The table lists outward shift of the neighbours and density of states near the Fermi level for 12 platinum vacancies, calculated with PBE in VASP.

| crystal | crystal structure | defect | mean outward shift of neighbours (Å) | DOS within 0.4 eV of the Fermi level (states/eV per atom) |
|---|---|---|---|---|
| CuPt7 | Fm-3m | Pt vacancy (next to 2 Cu and 10 Pt), cell of 31 atoms | −0.06 | 1.208 |
| LiPdPt6 | P4/mmm | Pt vacancy (next to 4 Pd and 8 Pt), cell of 31 atoms | −0.05 | 1.107 |
| PtOsO4 | Cmmm | Pt vacancy, cell of 23 atoms | 0.14 | 0.469 |
| PtTe2 | CdI2 type | Pt vacancy, cell of 26 atoms | 0.04 | 0.436 |
| PtSi4 | P4/nbm | Pt vacancy, cell of 39 atoms | −0.24 | 0.380 |
| Zn2Pt | antifluorite | Pt vacancy, cell of 23 atoms | −0.01 | 0.336 |
| Li2PtOsO6 | R-3 | Pt vacancy, cell of 39 atoms | 0.11 | 0.330 |
| Li2PtSb | F-43m | Pt vacancy, cell of 31 atoms | −0.03 | 0.312 |
| Pt2Si3 | P6_3/mmc | Pt vacancy, cell of 39 atoms | −0.12 | 0.281 |
| PdPtGe | Pm | Pt vacancy (site 2 of 3), cell of 26 atoms | 0.02 | 0.252 |
| PdPtSi2 | Pmc2_1 | Pt vacancy, −2% biaxial strain in the (001) plane, cell of 31 atoms | −0.11 | 0.248 |
| Al3CuPt | P3m1 | Pt vacancy, cell of 29 atoms | −0.06 | 0.227 |

The largest value of outward shift of the neighbours is found for the Pt vacancy in PtOsO4, the smallest for the Pt vacancy in PtSi4. The two values are 0.14 Å and −0.24 Å. The values of density of states near the Fermi level and outward shift of the neighbours in the table are not related in a clear way. The 3 crystals that contain silicon have a mean outward shift of the neighbours of −0.16 Å. The others have a mean of 0.01 Å.